For 7 crystals that contain bismuth I calculated the mean nearest-neighbour distance, shear modulus and formation energy with PET-OMat-S+D3(BJ), using UPET. The results are in the table below.

| crystal | structure | mean nearest-neighbour distance (Å) | shear modulus (GPa) | formation energy (eV/atom) |
|---|---|---|---|---|
| Sc2Bi2Te3S3 | Cm | 2.72 | 24 | -0.92 |
| BiSb3Te4S2 | R3m | 2.91 | 15 | -0.20 |
| InBi2SbS6 | Cm | 2.58 | 17 | -0.43 |
| BiSbTeSeS | Cm | 2.81 | 16 | -0.28 |
| BiSb7Te12 | R3m | 3.02 | 16 | -0.14 |
| Bi2Sb4Te6Se3 | C2/m | 2.99 | 16 | -0.23 |
| BiSbTe2S | C2/m | 2.95 | 19 | -0.27 |

Of all entries, BiSb7Te12 has the highest formation energy, at -0.14 eV/atom, and Sc2Bi2Te3S3 has the lowest, at -0.92 eV/atom. On the whole, formation energy rises with mean nearest-neighbour distance in this table, with some exceptions. One exception is Sc2Bi2Te3S3: its mean nearest-neighbour distance is larger than that of InBi2SbS6 (2.72 Å against 2.58 Å), yet its formation energy is lower (-0.92 eV/atom against -0.43 eV/atom).